**Data on density of states near the Fermi level and formation energy for crystals of space group C2/m**

Calculations with r2SCAN in GPAW supplied the density of states near the Fermi level and formation energy shown here for 10 crystals of space group C2/m.

| crystal | DOS within 0.2 eV of the Fermi level (states/eV per atom) | formation energy (eV/atom) |
|---|---|---|
| Si3C2 | 0.12 | 0.335 |
| Zr2Hf3N5 | 0.31 | −1.919 |
| Ti2WMoC4 | 0.31 | −0.565 |
| HfWMo2N4 | 0.32 | −0.690 |
| Cu3SbTe4 | 0.39 | −0.001 |
| Ti2NbVN4 | 0.45 | −1.527 |
| Pt2W3Si4 | 0.45 | −0.005 |
| W3Mo2 | 0.47 | −0.002 |
| AlCuIr | 0.49 | −0.401 |
| Pd2W3Si4 | 0.55 | 0.049 |

Here, formation energy and density of states near the Fermi level show no consistent connection. Pd2W3Si4 has the highest density of states near the Fermi level in the table, at 0.55 states/eV per atom, and Si3C2 the lowest, at 0.12 states/eV per atom.